Calculations with PBE+D3(BJ) in VASP gave maximum gap near the Fermi level and substitution energy for 15 chlorine-doped crystals, as tabulated below.

| crystal | crystal structure | defect | max. gap near the Fermi level (eV) | substitution energy (eV) |
|---|---|---|---|---|
| Ge2CO2 | I-4m2 | Cl-doped, −0.5% biaxial strain in the (001) plane, cell of 25 atoms | 1.477 | 2.610 |
| ZnSn3O4 | Pmm2 | Cl-doped, cell of 32 atoms | 0.260 | 1.835 |
| W4SeS7 | Cm | Cl-doped, cell of 24 atoms | 0.651 | 1.666 |
| Mo2SeS3 | P-3m1 | Cl-doped, cell of 36 atoms | 0.428 | 1.147 |
| MoS2 | P6_3/mmc | Cl-doped, +3.6% biaxial strain in the (0001) plane, cell of 24 atoms | 0.293 | 1.128 |
| WSeS | P6_3mc | Cl-doped, cell of 24 atoms | 0.407 | 1.006 |
| WMo3Se3S5 | Pm | Cl-doped, cell of 24 atoms | 0.481 | 0.795 |
| PtSn2S6 | P-3m1 | Cl-doped, cell of 36 atoms | 0.698 | 0.773 |
| MoSe2 | P6_3/mmc | Cl-doped, cell of 24 atoms | 0.569 | 0.727 |
| MoTeSe | P6_3mc | Cl-doped, +1% biaxial strain in the (0001) plane, cell of 24 atoms | 0.425 | 0.659 |
| Ga4SeS3 | P3m1 | Cl-doped, cell of 32 atoms | 0.912 | 0.591 |
| Sb4Se3SI4 | Pm | Cl-doped, cell of 24 atoms | 1.273 | 0.302 |
| TeI | – | Cl-doped, sheet, cell of 32 atoms | 0.772 | -0.160 |
| HfSnS4 | P3m1 | Cl-doped, cell of 24 atoms | 0.967 | -0.187 |
| ZrSnSe3S | P3m1 | Cl-doped, cell of 24 atoms | 0.276 | -0.218 |

No clear link between substitution energy and maximum gap near the Fermi level appears in these data. Of all entries, Cl-doped Ge2CO2 shows the largest maximum gap near the Fermi level and Cl-doped ZnSn3O4 the smallest: 1.477 eV against 0.260 eV. Of the crystals, 5 contain molybdenum. Their maximum gap near the Fermi level averages 0.439 eV, against 0.769 eV for the remainder. Only neutral defects are considered. The atoms involved are exchanged with the pure elements.